# Results for crystals of space group Cmm2 that contain oxygen: maximum atomic spin moments

For 14 crystals of space group Cmm2 that contain oxygen, the maximum atomic spin moments were calculated with r2SCAN, using VASP, and are collected in the following table. The crystal structures had been relaxed with PBE+U before these calculations were made. The mean atomic mass in the table was not calculated but follows from the formula of each crystal.

| crystal | mean atomic mass (u) | max. spin moment of an atom (μB) |
|---|---|---|
| TiV4Pb5O15 | 61.10 | 1.00 |
| Nb2VCoO8 | 35.31 | 1.03 |
| LiCr2BiO6 | 41.59 | 2.08 |
| ZrCr4Sn5O15 | 45.31 | 2.76 |
| HfCr4Pb5O15 | 66.50 | 2.80 |
| LiMn2AsO6 | 28.77 | 2.85 |
| Ba2CaMn3O9 | 41.57 | 2.90 |
| Ba3TiMn2O9 | 47.58 | 2.90 |
| NaV2CrO6 | 27.29 | 3.04 |
| HfMn4Pb5O15 | 66.97 | 3.05 |
| ZrMn4Sn5O15 | 45.78 | 3.76 |
| SrLaFe3O7 | 42.17 | 3.92 |
| CaLaFe3O7 | 38.21 | 3.92 |
| Fe2CoMo3O12 | 36.14 | 4.09 |

When the crystals are compared by mean atomic mass and by maximum atomic spin moment, no clear connection between the two is found. Averaged over the 3 crystals that contain vanadium, the maximum atomic spin moment comes to 1.69 μB. The other crystals give a mean of 3.18 μB.

These results say nothing about whether each crystal can be made, and some of the crystals exist only on paper.